Listed below are 9 crystals of space group Pm that contain tellurium together with their bulk modulus, lattice parameter b, Young's modulus and minimum optical phonon frequency, as calculated with PET-OMat-S+D3(BJ) in UPET.

```
crystal       bulk modulus (GPa)  b (Å)  Young's modulus (GPa)  min. optical phonon at Γ (cm⁻¹)
Mg4Te2SeS                  43.32   4.31                     33                            29.92
Zn4TeSe2S                  61.32   4.03                     68                            39.48
In4TeSe2S                  25.60   4.08                     34                            34.14
Mn2Cd4Te3Se3               44.35   4.42                     33                            22.48
InSb3Te4Se2                40.79   4.20                     47                            48.84
InBi2SbTe6                 39.82   4.33                     43                            40.98
Zn4Te2SeS                  53.61   4.10                     59                            24.43
GaSb3Te4Se2                41.45   4.11                     41                            40.99
Hf2TeSeS2                  33.58   3.69                     60                            60.18
```

The lattice parameter b is largest for Mn2Cd4Te3Se3 (4.42 Å) and smallest for Hf2TeSeS2 (3.69 Å). Crystals with a higher Young's modulus mostly show a smaller lattice parameter b, even if a few do not follow this pattern. Compare InSb3Te4Se2 with In4TeSe2S. Although InSb3Te4Se2 has the higher Young's modulus (47 GPa versus 34 GPa), its lattice parameter b of 4.20 Å is larger than that of In4TeSe2S, which is 4.08 Å. A useful split is between the 5 crystals that contain sulfur and the others. The mean lattice parameter b is 4.04 Å for the former and 4.27 Å for the latter.